Extinction coefficient at 193 nm, mean nearest-neighbour distance and formation energy of crystals that contain palladium

All values in the table are calculated. They cover the extinction coefficient at 193 nm, mean nearest-neighbour distance and formation energy of 7 crystals that contain palladium and come from r2SCAN runs in VASP.

| crystal | extinction coefficient at 193 nm | mean nearest-neighbour distance (Å) | formation energy (eV/atom) |
|---|---|---|---|
| Ta2PdO6 (Cmmm) | 1.193 | 1.969 | -2.367 |
| PdPb3O4 (I4/mmm) | 1.805 | 2.250 | -0.885 |
| Ba2PdPbO4 (I4/mmm) | 0.907 | 2.289 | -1.917 |
| V2Ni5Pd5 (Pmmm) | 1.967 | 2.549 | -0.118 |
| Ta2Ni5Pd5 (Pmmm) | 2.153 | 2.621 | -0.240 |
| Nb2Ni5Pd5 (Pmmm) | 2.095 | 2.624 | -0.204 |
| Pd3Sn (Cu3Au type) | 1.714 | 2.834 | -0.499 |

In most cases a crystal with a higher formation energy also has a higher extinction coefficient at 193 nm. One exception is V2Ni5Pd5, whose formation energy of -0.118 eV/atom is higher than the -0.240 eV/atom of Ta2Ni5Pd5, whilst its extinction coefficient at 193 nm, 1.967, is lower than 2.153. At the top end, Ta2Ni5Pd5 reaches an extinction coefficient at 193 nm of 2.153, and at the bottom end Ba2PdPbO4 has 0.907. The 3 crystals that contain oxygen have a mean extinction coefficient at 193 nm of 1.302, against 1.982 for the rest.